Computed band gaps for crystals of space group Pm that contain sulfur

Using VASP with r2SCAN, the band gaps were computed for 12 crystals of space group Pm that contain sulfur. The table below summarises the results. Prior to these calculations, PBE had been used to relax the crystal structures. The mean atomic mass did not come from the calculations. It was obtained directly from the formula of each crystal.

| crystal | mean atomic mass (u) | band gap (eV) |
|---|---|---|
| Ca4Se3SO12 | 31.1 | 4.277 |
| Mg3Zn5S8 | 41.0 | 2.970 |
| MgZn3Se2S2 | 55.3 | 2.151 |
| Cu4AgAs3S4 | 59.6 | 0.000 |
| Ag5PS4ICl | 71.7 | 1.632 |
| Zn8Te3Se2S3 | 72.5 | 1.318 |
| ZnCd3Se2S2 | 78.1 | 1.088 |
| GaInTeS | 86.1 | 1.308 |
| ZnCd2HgSe2S2 | 89.1 | 0.541 |
| Cd8Te3Se2S3 | 96.0 | 0.808 |
| Zn2Hg2TeSeS2 | 100.3 | 0.208 |
| Zn6Hg4Te5Se4S | 109.0 | 0.000 |

On the whole, where the band gap was larger, the mean atomic mass was lower. Compared with Cu4AgAs3S4, GaInTeS had a larger band gap, 1.308 eV against 0.000 eV, and yet a higher mean atomic mass, 86.1 u against 59.6 u, contrary to the tendency. The 3 crystals that contain mercury had a mean band gap of 0.250 eV, compared with 1.728 eV for the others.